I ran PBE calculations in VASP for 10 films with (001) faces, and the table collects the resulting surface energy and work function.

```
crystal	crystal structure	film	surface energy (J/m²)	work function (eV)
Ti2N(001)	rutile	4.6 Å	2.58	3.5
Ta2Mo(001)	Fmmm	13.6 Å	2.50	4.7
W2MoSi6(001)	C222	19.8 Å	1.99	4.3
Pt(001)	fcc	4.0 Å	1.86	5.8
HfC(001)	rock salt	4.7 Å	1.84	3.1
AlAg(001)	I4_1/amd	8.4 Å	0.96	4.5
Ni3Au2Sn2(001)	C2/m	15.1 Å	0.95	4.4
CuAsS(001)	Pnma	8.2 Å	0.90	4.9
Ga(001)	Cmce	11.6 Å	0.54	4.1
LuBi(001)	rock salt	15.6 Å	0.48	4.0
```

The surface energy tells me little about the work function here. The two do not seem to be related in any clear way. If I sort the table by work function, Pt(001) comes out on top at 5.8 eV and HfC(001) at the bottom at 3.1 eV. For Pt(001) and HfC(001), the surface energies of 1.86 J/m² and 1.84 J/m² are practically the same, while the work functions of 5.8 eV and 3.1 eV differ clearly.